### Table: longitudinal speed of sound, density, maximum zone-centre phonon frequency without LO shift and Debye temperature of crystals of three elements

The table below lists the longitudinal speed of sound, density, maximum zone-centre phonon frequency without LO shift and Debye temperature of 11 crystals of three elements, all calculated with SevenNet-l3i5 in SevenNet.

```
crystal            longitudinal speed of sound (km/s)  density (g/cm³)  max. phonon at Γ, no LO shift (cm⁻¹)  elastic Debye temperature (K)
Zr2TeS3 (R-3m)                                  3.733            4.353                                   312                            224
Y2Si2Se7 (C2/m)                                 3.846            4.066                                   449                            214
In3As2P (I-4m2)                                 4.048            5.083                                   310                            240
Hf2AlB2 (Cmmm)                                  5.554           10.118                                   884                            421
GaIn3N4 (P-43m)                                 5.704            6.536                                   583                            397
Ca4ZrO6 (R-3c)                                  6.093            3.691                                   653                            445
Ta2NbP3 (P-62m)                                 6.183            9.472                                   362                            471
Ta3VC4 (Cmmm)                                   6.544           12.341                                   674                            538
TiAl6Co6 (P6/mmm)                               6.777            5.643                                   432                            505
CrMoC2 (R-3m)                                   7.762            7.461                                   648                            562
Al4GeO8 (C2/m)                                  8.715            3.861                                   859                            751
```

- A higher longitudinal speed of sound tended to go with a higher Debye temperature in this table.
- Against this tendency, the Debye temperature of Y2Si2Se7 (214 K) was lower than that of Zr2TeS3 (224 K), even though Y2Si2Se7 had the higher longitudinal speed of sound (3.846 km/s against 3.733 km/s).
- Averaged over the 3 crystals that contain aluminium, the longitudinal speed of sound was 7.015 km/s, against 5.489 km/s for the rest.